Computed density of states near the Fermi level and work function across films with (100) faces that contain silicon

Below are 8 films with (100) faces that contain silicon with their density of states near the Fermi level and work function. All values were calculated with LDA using GPAW.

| crystal | crystal structure | film | DOS within 0.2 eV of the Fermi level (states/eV per atom) | work function (eV) |
|---|---|---|---|---|
| LiZrSiP(100) | P4/nmm | 5.3 Å | 0.72 | 4.317 |
| TiSi2(100) | Fddd | 3.6 Å | 0.68 | 4.144 |
| TiTaSi2(100) | – | 10 Å, Ti at the surface | 0.64 | 4.314 |
| Pt2IrRuSi4(100) | – | 7 Å, Ru at the surface | 0.52 | 5.014 |
| WMoSi4(100) | Cmmm | 11.2 Å | 0.43 | 4.503 |
| NiSi(100) | – | 10 Å, Si at the surface | 0.42 | 5.025 |
| Pt2SiGe(100) | – | 7 Å, Ge at the surface | 0.39 | 5.059 |
| NiIr2Si6(100) | Immm | 7.8 Å | 0.38 | 5.122 |

The highest density of states near the Fermi level belongs to LiZrSiP(100) and the lowest density of states near the Fermi level to NiIr2Si6(100). On the whole, the work function falls as the density of states near the Fermi level rises. Compare LiZrSiP(100) with TiSi2(100): the density of states near the Fermi level is 0.72 states/eV per atom against 0.68 states/eV per atom, so higher for LiZrSiP(100), while the work function of LiZrSiP(100) is larger, 4.317 eV against 4.144 eV.